The minimum direct gaps shown here were calculated for 7 crystals of space group P3m1 with GPAW at the LDA level. The crystal structures had been relaxed with PBE+D3(BJ) before these calculations. The mean atomic mass needs no calculation, since it follows from each formula.

```
crystal      mean atomic mass (u)  minimum direct gap (eV)
Ga8SeS7                        54                      1.3
Al4Te2SeS                      59                      1.2
W3MoSe6S2                      99                      1.0
AlGa4In3S8                     57                      1.0
Ag4I3Cl                       106                      0.9
AlGa4In3Se8                    80                      0.4
AlGa4In3Te8                   104                      0.2
```

For most crystals, the higher the mean atomic mass, the smaller the minimum direct gap. The trend does not always hold. Al4Te2SeS has a higher mean atomic mass than AlGa4In3S8 (59 u against 57 u), yet its minimum direct gap is larger: 1.2 eV compared with 1.0 eV. The 4 crystals that contain sulfur have a mean minimum direct gap of 1.1 eV, the others one of 0.5 eV. Ag4I3Cl and AlGa4In3Te8 have nearly the same mean atomic mass (106 u and 104 u) but clearly different minimum direct gaps (0.9 eV and 0.2 eV).